**Minimum optical phonon frequency, maximum zone-centre phonon frequency without LO shift and density in a set of crystals of space group Pmm2**

The minimum optical phonon frequency, maximum zone-centre phonon frequency without LO shift and density tabulated here were calculated for 6 crystals of space group Pmm2. The calculations used PET-OMat-S and were run in UPET 0.3.1.

```
crystal	min. optical phonon at Γ (cm⁻¹)	max. phonon at Γ, no LO shift (cm⁻¹)	density (g/cm³)
Zn3Pt3As2	-60	200.0	12.034
In4Ni6AgPd	-34	252.1	8.403
PtIr2RuSi8	59	374.8	7.980
AlBSbN	51	888.2	4.788
AlBSbAs	97	538.5	4.574
AlBSbP	124	591.1	4.079
```

In terms of minimum optical phonon frequency, AlBSbP (124 cm⁻¹) and Zn3Pt3As2 (-60 cm⁻¹) mark the two ends of the range. As a rule, though not without exceptions, the crystals with a higher minimum optical phonon frequency are those with a lower density.

One departure from the trend involves PtIr2RuSi8 and AlBSbN. The minimum optical phonon frequency is 59 cm⁻¹ for PtIr2RuSi8 and 51 cm⁻¹ for AlBSbN, whereas the density is 7.980 g/cm³ and 4.788 g/cm³ respectively, so the density of PtIr2RuSi8 is higher despite its higher minimum optical phonon frequency. Splitting the table, the 3 entries that contain boron average 91 cm⁻¹ in minimum optical phonon frequency, compared with -12 cm⁻¹ for the others. The phonon frequencies are tabulated with imaginary modes given a negative sign. A structure with one or more of these is not stable in this form. Calculations of this kind do not show whether all of these crystals can be made, and some exist only on paper.